For 17 crystals that contain phosphorus, the elastic constant C11, volume per atom and formation energy are given in the following table. The values were obtained from calculations with PBE in GPAW.

| crystal | C11 (GPa) | volume per atom (Å³) | formation energy (eV/atom) |
|---|---|---|---|
| Na3P (P6_3/mmc) | 48.1 | 23.6 | -0.36 |
| Y4P2S3 (P-43m) | 73.5 | 29.5 | -1.38 |
| Al4SbAsP2 (P-42m) | 105.2 | 23.7 | -0.43 |
| AlIn2AsP2 (P3m1) | 111.1 | 25.3 | -0.34 |
| YPbPTe (P4/mmm) | 112.7 | 28.8 | -0.76 |
| ZnGeP2 (I-42d) | 120.4 | 20.6 | -0.23 |
| YPbPS (P4/mmm) | 130.7 | 24.6 | -1.06 |
| Al5AsP4 (I-4) | 130.8 | 21.4 | -0.60 |
| Ga3As2P (P3m1) | 131.4 | 23.0 | -0.36 |
| BeInP (P4/nmm) | 131.6 | 18.1 | -0.12 |
| Al2AsP (P3m1) | 136.0 | 22.2 | -0.55 |
| Al3As2P (P3m1) | 136.4 | 22.7 | -0.53 |
| Sc2PCl3 (P4/mmm) | 138.3 | 22.8 | -1.63 |
| Al2PN (R3m) | 184.3 | 15.4 | -0.64 |
| Al4PN3 (P-43m) | 220.1 | 12.9 | -0.89 |
| Nb2BP (P6_3/mmc) | 336.0 | 14.1 | -0.88 |
| B2PN (P-4m2) | 497.6 | 8.8 | -0.27 |

The elastic constant C11 ranges from 48.1 GPa for Na3P to 497.6 GPa for B2PN. It can be seen that elastic constant C11 and volume per atom mostly run in opposite directions: the crystals with a higher elastic constant C11 usually have a smaller volume per atom. Not all crystals follow the trend, as YPbPTe and Na3P show. The elastic constant C11 is higher for YPbPTe (112.7 GPa versus 48.1 GPa), but the volume per atom of YPbPTe, 28.8 Å³, is larger than that of Na3P, 23.6 Å³. For the 3 crystals that contain nitrogen, the elastic constant C11 averages 300.7 GPa. The remaining crystals average 131.6 GPa. It should be kept in mind that such calculations cannot tell whether every crystal listed here can actually be made. Some are known only from calculations.